## Results for crystals that contain aluminium: c-axis Drude plasma energy, c-axis product of resistivity and mean free path and volume per atom

For 8 crystals that contain aluminium, the c-axis Drude plasma energy, c-axis product of resistivity and mean free path and volume per atom were calculated with PBEsol, using the unnamed plane-wave code, and are collected in the table.

```
crystal  structure  c-axis Drude plasma energy (eV)  c-axis product of resistivity and mean free path (×10⁻¹⁶ Ω m²)  volume per atom (Å³)
AlWAsC        P3m1                              8.9                                                            4.86                 15.81
AlCu5        P-62m                              8.7                                                            6.82                 11.73
Al2NiPt     P4/mmm                              6.8                                                            8.56                 13.02
TiAl2        P-3m1                              4.6                                                            9.98                 16.29
LaZnAl       P-6m2                              3.8                                                           10.54                 22.95
TiAl2       I4/mmm                              4.3                                                           13.79                 15.88
NbAlC       P4/nmm                              4.5                                                           15.67                 13.08
LaAlGa       P-6m2                              3.0                                                           23.98                 23.78
```

Where the volume per atom is larger, the c-axis Drude plasma energy is usually lower. One exception is given by AlWAsC and Al2NiPt, with values of volume per atom of 15.81 Å³ and 13.02 Å³ and values of c-axis Drude plasma energy of 8.9 eV and 6.8 eV. Here the crystal with the larger volume per atom, AlWAsC, has the higher c-axis Drude plasma energy.